**Table: work function, mean nearest-neighbour distance and surface energy for films that contain germanium**

The table below lists the work function, mean nearest-neighbour distance and surface energy of 13 films that contain germanium, all calculated with PBEsol in the unnamed code.

| crystal | crystal structure | film | work function (eV) | mean nearest-neighbour distance (Å) | surface energy (J/m²) |
|---|---|---|---|---|---|
| LaTiGe2(001) | Cmcm | 10.4 Å | 3.5 | 2.6956 | 1.446 |
| HfTiSiGe(010) | Pm | 12.9 Å | 3.8 | 2.5370 | 1.856 |
| Hf3Ge2(100) | P4/mbm | 7.1 Å | 3.9 | 2.6807 | 2.390 |
| YGe3(001) | Cmcm | 9.7 Å | 4.0 | 2.6003 | 1.138 |
| TiSiGe(100) | C2/c | 8.5 Å | 4.3 | 2.5486 | 1.800 |
| TiTaSi2Ge2(100) | C2 | 6.4 Å | 4.3 | 2.5636 | 1.957 |
| MgMnGe(100) | P4/nmm | 9.6 Å | 4.3 | 2.5297 | 1.543 |
| TiMnRhGe(110) | F-43m | 12.6 Å | 4.5 | 2.5179 | 2.188 |
| GeSn3C2(11-20) | P3m1 | 5.6 Å | 4.5 | 2.1468 | 0.713 |
| TiVGe4(110) | F222 | 4.2 Å | 4.5 | 2.5564 | 1.222 |
| HfTiSi2Ge2(110) | F222 | 6.4 Å | 4.6 | 2.4949 | 1.807 |
| MgGeN2(10-10) | R-3m | 4.3 Å | 4.8 | 1.9909 | 2.405 |
| PtGe(010) | Pnma | 3.7 Å | 5.0 | 2.5318 | 0.935 |

PtGe(010) comes out with the largest work function, at 5.0 eV, while LaTiGe2(001) has the smallest work function, at 3.5 eV. On the whole, the mean nearest-neighbour distance and the work function move in opposite directions: a larger mean nearest-neighbour distance tends to come with a smaller work function. PtGe(010) and GeSn3C2(11-20) go the other way. Although the mean nearest-neighbour distance of PtGe(010) (2.5318 Å) is larger than that of GeSn3C2(11-20) (2.1468 Å), the work function of PtGe(010) (5.0 eV) is larger than that of GeSn3C2(11-20) (4.5 eV). For HfTiSiGe(010) and PtGe(010) the mean nearest-neighbour distance is nearly the same (2.5370 Å vs. 2.5318 Å), but the work function differs noticeably (3.8 eV vs. 5.0 eV).